The table lists the calculated maximum atomic spin moment and gap between filled and empty levels of 10 point defects in crystals that contain fluorine. All values were obtained with LDA in SIESTA. The crystal structures were relaxed beforehand with PBEsol.

| crystal | crystal structure | defect | max. spin moment of an atom (μB) | gap between filled and empty levels (eV) |
|---|---|---|---|---|
| MnNiF4 | Cmmm | Ga-doped, cell of 24 atoms | 4.535 | 0.000 |
| BaSrLi2F6 | P4/mmm | 12.5% Cd | 0.349 | 0.134 |
| LiF | rock salt | Li vacancy, cell of 53 atoms | 0.083 | 0.000 |
| CaZnF4 | Cmmm | Ag-doped, cell of 24 atoms | 0.530 | 0.000 |
| Rb2KAlF6 | Fm-3m | Hg-doped, cell of 40 atoms | 0.481 | 0.204 |
| NaPF6 | R-3 | P vacancy, cell of 31 atoms | 0.825 | 0.107 |
| CsKAs2F12 | P-1 | 25% Si | 0.172 | 0.036 |
| MgF2 | P4_2/mnm | Se-doped, −1% biaxial strain in the (001) plane, cell of 24 atoms | 0.740 | 0.148 |
| CdPtF6 | R-3 | F vacancy, cell of 31 atoms | 0.683 | 0.707 |
| PbF2 | R-3m | Se-doped, −3% biaxial strain in the (111) plane, cell of 24 atoms | 0.498 | 0.000 |

A systematic dependence of the gap between filled and empty levels on the maximum atomic spin moment cannot be identified from these data.